**Calculated band gaps of crystals that contain boron**

For 11 crystals that contain boron, band gaps were calculated with GPAW at the PBEsol level, and the results are collected below. All structures come from an earlier relaxation with rev-vdW-DF2. Only the mean atomic mass does not come from the calculations, since it follows directly from the formula.

\begin{tabular}{lrrr}
\hline
crystal & structure & mean atomic mass (u) & band gap (eV) \\
\hline
InBN2 & P3m1 & 38.4 & 0.000 \\
In3B5N8 & Pmm2 & 31.9 & 0.312 \\
AlGaB2N4 & P3m1 & 21.8 & 0.000 \\
ScBN2 & P3m1 & 20.9 & 2.183 \\
AlBN2 & P3m1 & 16.5 & 1.911 \\
AlB2N3 & P6\_3/mmc & 15.1 & 0.000 \\
AlB3N4 & Pm & 14.4 & 2.625 \\
B6PN5 & P-62m & 13.8 & 0.999 \\
BN & R3m & 12.4 & 3.994 \\
BN & P-6m2 & 12.4 & 4.236 \\
BN & NiAs type & 12.4 & 1.474 \\
\hline
\end{tabular}

In general, the band gap is smaller where the mean atomic mass is higher, with some exceptions. For ScBN2 and B6PN5, things go the other way: ScBN2 leads in mean atomic mass with 20.9 u against 13.8 u, but its band gap is larger, at 2.183 eV compared with 0.999 eV.

As is usual for PBEsol, the band gaps here are likely smaller than measured ones.